Ionisation energy and minimum direct gap, computed for films that contain sulfur

This table covers 12 films that contain sulfur. Their ionisation energy and minimum direct gap were calculated with LDA using SIESTA. The crystal structures had been relaxed with PBEsol before these calculations.

```json
[
  {"crystal": "LiNbS3(11-20)", "crystal structure": "R-3", "film": "6.1 Å", "ionisation energy (eV)": 6.5, "minimum direct gap (eV)": 0.9},
  {"crystal": "ZnCd3Se2S2(010)", "crystal structure": "Cm", "film": "4.1 Å", "ionisation energy (eV)": 6.2, "minimum direct gap (eV)": 2.6},
  {"crystal": "BiS2(001)", "crystal structure": "C2/m", "film": "4.4 Å", "ionisation energy (eV)": 5.6, "minimum direct gap (eV)": 1.4},
  {"crystal": "Mg2TeS(11-20)", "crystal structure": "P3m1", "film": "4.3 Å", "ionisation energy (eV)": 5.8, "minimum direct gap (eV)": 2.5},
  {"crystal": "Li2ScBiS4(010)", "crystal structure": "C2/m", "film": "5.7 Å", "ionisation energy (eV)": 4.9, "minimum direct gap (eV)": 0.6},
  {"crystal": "Zn2SeS(010)", "crystal structure": "Cm", "film": "5.8 Å", "ionisation energy (eV)": 6.1, "minimum direct gap (eV)": 2.8},
  {"crystal": "InTlS2(11-20)", "crystal structure": "P6_3/mmc", "film": "7.7 Å", "ionisation energy (eV)": 5.5, "minimum direct gap (eV)": 1.3},
  {"crystal": "Zn4TeSe2S(11-20)", "crystal structure": "P3m1", "film": "10.0 Å", "ionisation energy (eV)": 5.6, "minimum direct gap (eV)": 1.8},
  {"crystal": "Zn4CdS5(11-20)", "crystal structure": "R3m", "film": "7.7 Å", "ionisation energy (eV)": 6.4, "minimum direct gap (eV)": 2.6},
  {"crystal": "Zn5Se2S3(11-20)", "crystal structure": "R3m", "film": "7.7 Å", "ionisation energy (eV)": 6.1, "minimum direct gap (eV)": 2.7},
  {"crystal": "Na2PS3(110)", "crystal structure": "C2/m", "film": "5.6 Å", "ionisation energy (eV)": 4.8, "minimum direct gap (eV)": 3.1},
  {"crystal": "Pb5SeS4(010)", "crystal structure": "Immm", "film": "5.9 Å", "ionisation energy (eV)": 4.6, "minimum direct gap (eV)": 1.4}
]
```

LiNbS3(11-20) shows the highest ionisation energy in the table (6.5 eV), while Pb5SeS4(010) shows the lowest (4.6 eV). The ionisation energy gives little guide to the minimum direct gap here. A mean ionisation energy of 6.1 eV holds for the 5 crystals that contain zinc. For the remaining crystals it is 5.4 eV.